Below are the ionisation energy and band gap of 10 films with (110) faces that contain germanium. All values come from HSE06 calculations run in VASP 6.6.1. All calculations use crystal structures relaxed previously with PBEsol.

```
crystal       crystal structure             film  ionisation energy (eV)  band gap (eV)
SiGeO4(110)              C222_1           15.0 Å                   9.630            5.9
GeS2(110)                 I-42d            7.9 Å                   7.365            3.0
MgGeAs2(110)              I-42d            6.3 Å                   5.546            1.0
SiGeSn(110)                C2/m  7.9 Å, H-capped                   5.325            2.3
Si3Ge2(110)                C2/m  7.7 Å, H-capped                   5.278            2.2
SiGe(110)           zinc blende  5.9 Å, H-capped                   5.130            2.2
GeSn(110)           zinc blende  8.7 Å, H-capped                   4.827            1.4
HfPtGe(110)        half-Heusler           10.8 Å                   4.452            0.3
GeSnTe2(110)             P4/mmm           12.2 Å                   4.329            0.7
ZrPtGe(110)        half-Heusler            8.7 Å                   4.144            0.3
```

The highest ionisation energy in the table belongs to SiGeO4(110), at 9.630 eV, and the lowest to ZrPtGe(110), at 4.144 eV. Crystals with a higher ionisation energy mostly have a larger band gap as well. MgGeAs2(110) and SiGe(110) go against this tendency. The ionisation energy of MgGeAs2(110) is higher (5.546 eV against 5.130 eV), yet its band gap is smaller: 1.0 eV against 2.2 eV.